Below are mean nearest-neighbour distance and formation energy for 16 crystals that contain tellurium. The values were computed with PET-OMat-S, using UPET 0.3.1. Unlike the other values, the mean atomic mass is not computed. It is derived from the formula.

```
crystal               mean nearest-neighbour distance (Å)  formation energy (eV/atom)  mean atomic mass (u)
GePbTeSe (P4/mmm)                                  3.0476                     -0.1925                   122
Pb6TeSe5 (P-6m2)                                   3.0456                     -0.4575                   147
Ge2SnTe3 (Immm)                                    3.0127                     -0.1403                   108
CdSn4Te2S3 (R3m)                                   2.9134                     -0.3534                    94
MgZnPb2Te4 (Cm)                                    2.8262                     -0.4928                   127
Zr6TeSe5 (P-62m)                                   2.7550                     -1.2041                    89
ZnCd3HgTe4Se (C222)                                2.7348                     -0.4266                   119
Cd3Te2S (P3m1)                                     2.7167                     -0.4836                   104
Cd6Te3SeS2 (Cm)                                    2.6721                     -0.5282                   100
Cd2TeS (Cm)                                        2.6571                     -0.5184                    96
In4TeSeS4 (P1)                                     2.6298                     -0.4314                    79
Cd6TeSe2S3 (Cm)                                    2.6172                     -0.5929                    88
Zn4Te2SeS (P1)                                     2.4922                     -0.5796                    78
Zn6Te2Se3S (P3m1)                                  2.4860                     -0.6131                    76
Zn3Hg2TeSe2S2 (Pm)                                 2.4850                     -0.4329                    95
Zn6Cd2Te2SeS5 (Cmm2)                               2.4574                     -0.6404                    69
```

Mean nearest-neighbour distance ranges from 2.4574 Å for Zn6Cd2Te2SeS5 to 3.0476 Å for GePbTeSe. Crystals with a higher mean atomic mass mostly have a larger mean nearest-neighbour distance as well. Cd3Te2S and CdSn4Te2S3 depart from this. The mean atomic mass of Cd3Te2S is higher (104 u against 94 u), but its mean nearest-neighbour distance is smaller (2.7167 Å against 2.9134 Å). The same departure occurs for Zn3Hg2TeSe2S2 relative to In4TeSeS4: with mean atomic mass at 95 u against 79 u, the mean nearest-neighbour distance of Zn3Hg2TeSe2S2 is smaller, at 2.4850 Å against 2.6298 Å.